### Computed maximum shift of a host atom, outward shift of the neighbours and defect formation energy across sulfur vacancies

Here you will find 13 sulfur vacancies together with their maximum shift of a host atom, outward shift of the neighbours and defect formation energy. Every value comes from a PET-MAD-S 1.6 calculation run in UPET 0.3.1.

| crystal | crystal structure | defect | max. shift of a host atom (Å) | mean outward shift of neighbours (Å) | defect formation energy (eV) |
|---|---|---|---|---|---|
| Zr2CS | P6_3/mmc | S vacancy, cell of 31 atoms | 0.038 | 0.023 | 4.4 |
| Hf2CS | R-3m | S vacancy, cell of 27 atoms | 0.046 | −0.045 | 4.1 |
| NbSF2 | P4/mmm | S vacancy, cell of 31 atoms | 0.149 | 0.149 | 2.6 |
| PtSn3SeS7 | R3m | S vacancy (site 3 of 3), cell of 23 atoms | 0.244 | 0.130 | 2.0 |
| Cd2SeS | R-3m | S vacancy, cell of 27 atoms | 0.277 | 0.260 | 2.3 |
| CdPb2SeS2 | P3m1 | S vacancy (next to 3 Cd and 3 Pb), cell of 23 atoms | 0.312 | 0.004 | 2.9 |
| ZnS | zinc blende | S vacancy, cell of 31 atoms | 0.356 | −0.356 | 1.9 |
| Zn3Cd2S5 | R3m | S vacancy (site 1 of 5), cell of 29 atoms | 0.538 | −0.324 | 2.5 |
| MgZn2S3 | I-4m2 | S vacancy (next to 4 Zn), cell of 29 atoms | 0.570 | −0.269 | 4.2 |
| Zn2CdS3 | P3m1 | S vacancy (site 6 of 6), cell of 35 atoms | 0.789 | −0.080 | 3.7 |
| Cd4TeSe2S | P3m1 | S vacancy, cell of 31 atoms | 0.828 | −0.135 | 3.0 |
| InAgS2 | Fdd2 | S vacancy, −1% biaxial strain in the (110) plane, cell of 31 atoms | 0.962 | −0.646 | 1.9 |
| Hg2SeS | P3m1 | S vacancy, cell of 35 atoms | 2.011 | −0.121 | 1.3 |

At the upper end of the maximum shift of a host atom range is the S vacancy in Hg2SeS, with 2.011 Å. At the lower end is the S vacancy in Zr2CS, with 0.038 Å. The maximum shift of a host atom mostly runs against the outward shift of the neighbours: when the outward shift of the neighbours is larger, the maximum shift of a host atom is usually smaller. One exception is the S vacancy in Hg2SeS. Its outward shift of the neighbours is larger than that of the S vacancy in ZnS (−0.121 Å against −0.356 Å), yet its maximum shift of a host atom is larger (2.011 Å against 0.356 Å). The S vacancy in Cd2SeS and the S vacancy in Zr2CS also go against the tendency: the S vacancy in Cd2SeS has the larger outward shift of the neighbours of the two (0.260 Å against 0.023 Å), yet its maximum shift of a host atom is larger (0.277 Å against 0.038 Å). We treat the defects as neutral and take the pure elements as the source and sink for added or removed atoms.